Results for point defects in crystals that contain chlorine: distance to the site's neighbours and change in volume per atom

We calculated the distance to the site's neighbours and change in volume per atom of 17 point defects in crystals that contain chlorine with PET-OMat-S, using UPET. The results are collected in the table.

```
crystal    crystal structure                                                                defect  mean distance to neighbours (Å)  change in volume (%)
CsRb3ICl3              Pm-3m                                            Se-doped, cell of 32 atoms                            3.334                −1.057
AcCl3                 P6_3/m                                                                25% Sr                            3.083                −0.087
CsCaCl3                 Cmmm   Lu-doped, −1.5% biaxial strain in the (110) plane, cell of 30 atoms                            2.592                −1.360
Na3ClO                 Pm-3m                                            Te-doped, cell of 40 atoms                            3.194                 1.877
Na3ICl2                P-3m1  Se-doped, +2.4% biaxial strain in the (0001) plane, cell of 24 atoms                            3.062                 0.240
CsK5Cl6                 C2/m                                                              8.33% Te                            3.439                 3.642
Na3ScCl6              P2_1/c                                            Ti-doped, cell of 40 atoms                            2.437                −0.722
K2NaCl3                P-3m1                                            Cd-doped, cell of 24 atoms                            3.047                 1.905
Hg3S2Cl2               I2_13                                            As-doped, cell of 28 atoms                            2.538                 1.812
CsTlBrCl                P4mm                                            Cd-doped, cell of 32 atoms                            2.598                −1.192
NaLiCl2O8               Amm2                                            Se-doped, cell of 24 atoms                            1.667                 4.690
Ca2AsCl                 P3m1  Cu-doped, +1.5% biaxial strain in the (0001) plane, cell of 36 atoms                            2.735                 0.183
RbVCl3              P6_3/mmc                                                               8.33% S                            2.346                −0.774
Li3ClO                 Pm-3m                                            Te-doped, cell of 40 atoms                            2.778                 4.083
LiCl               rock salt                                            Pt-doped, cell of 32 atoms                            2.686                 3.509
Ag2BrCl                 Imma                                            Cd-doped, cell of 32 atoms                            2.732                 1.790
Mg2PCl                   R3m  Te-doped, +1.2% biaxial strain in the (0001) plane, cell of 28 atoms                            2.823                 4.652
```

CsK5Cl6 with 8.33% Te came out with the largest distance to the site's neighbours, 3.439 Å, while Se-doped NaLiCl2O8 had the smallest distance to the site's neighbours, 1.667 Å. We found no clear connection between the distance to the site's neighbours and the change in volume per atom of these crystals. Cu-doped Ca2AsCl and Pt-doped LiCl were close in distance to the site's neighbours, at 2.735 Å and 2.686 Å, yet far apart in change in volume per atom, at 0.183 % and 3.509 %.